Calculations with PET-OMat-S, performed in UPET, provide the shear modulus and volume per atom of 14 crystals that contain aluminium, which are shown in the table.

| crystal | shear modulus (GPa) | volume per atom (Å³) |
|---|---|---|
| AlIn6Sb4P3 (R3m) | 22.03 | 31.17 |
| SrAl3Ga (Cmmm) | 24.39 | 21.91 |
| AlCu2Ag (F-43m) | 24.90 | 13.99 |
| Al3NiAg3 (Cm) | 29.36 | 15.51 |
| Al6Sb2As3P (C2) | 34.96 | 25.14 |
| Al5As3P2 (R3m) | 42.51 | 22.44 |
| Al5InAs2N4 (Cm) | 44.28 | 14.97 |
| Al2CoNi (Pmma) | 48.37 | 11.83 |
| AlMo3 (Fm-3m) | 54.72 | 15.51 |
| AlIn2N3 (P3m1) | 65.82 | 14.20 |
| NbAl6W (Cmmm) | 89.34 | 15.57 |
| Al2GaN3 (I-4m2) | 117.58 | 11.01 |
| Al3InN4 (P4/mmm) | 134.39 | 9.79 |
| Sc2AlN3 (Immm) | 146.46 | 10.60 |

Crystals with a higher shear modulus tend to have a smaller volume per atom, although the relation is not strict. A case that does not fit is that of NbAl6W and AlCu2Ag. The shear modulus is 89.34 GPa for NbAl6W and 24.90 GPa for AlCu2Ag, and the volume per atom is 15.57 Å³ and 13.99 Å³, so the crystal with the higher shear modulus here has the larger volume per atom.